Calculations with PBEsol in the unnamed plane-wave code give the change in volume per atom, density of states near the Fermi level and distance to the site's neighbours of the 14 point defects in crystals that contain sulfur collected in the table.

| crystal | crystal structure | defect | change in volume (%) | DOS within 0.4 eV of the Fermi level (states/eV per atom) | mean distance to neighbours (Å) |
|---|---|---|---|---|---|
| Ir3S8 | R-3 | Se-doped, cell of 33 atoms | 1.10 | 0.293 | 2.4078 |
| Cu2GeSe2S | Imm2 | Ga-doped, cell of 30 atoms | −0.43 | 0.257 | 2.3867 |
| V5S4 | I4/m | Sn-doped, cell of 27 atoms | 4.24 | 0.691 | 2.6293 |
| TiS | NiAs type | Sn-doped, cell of 36 atoms | 3.31 | 0.620 | 2.6200 |
| Na2TiCuS4 | P-6m2 | 6.25% Cl | 0.44 | 0.494 | 2.3570 |
| Cd2SnSeS2 | I4mm | Ga-doped, cell of 30 atoms | −1.62 | 0.120 | 2.5685 |
| ScS | rock salt | 12.5% Se | 2.12 | 0.495 | 2.7173 |
| Cu3AsS4 | Pmn2_1 | Pb-doped, cell of 32 atoms | 4.80 | 0.247 | 2.7932 |
| Zr5S8 | R-3m | Te-doped, cell of 52 atoms | 1.37 | 0.415 | 2.8310 |
| Sr2CoCu2S2O2 | I4/mmm | Zn-doped, cell of 36 atoms | 1.96 | 0.288 | 2.3632 |
| NbS | NiAs type | Cl-doped, cell of 36 atoms | 0.32 | 0.622 | 2.6019 |
| Cr2FeS4 | spinel | Ti-doped, cell of 28 atoms | 0.03 | 0.605 | 2.4226 |
| Cu2GeS3 | Imm2 | Sb-doped, cell of 30 atoms | 2.75 | 0.229 | 2.5068 |
| Ni3S4 | Fd-3m | Cu-doped, cell of 28 atoms | 1.08 | 0.608 | 2.2206 |

The density of states near the Fermi level ranges from 0.120 states/eV per atom for Ga-doped Cd2SnSeS2 to 0.691 states/eV per atom for Sn-doped V5S4. There is no obvious connection here between density of states near the Fermi level and change in volume per atom.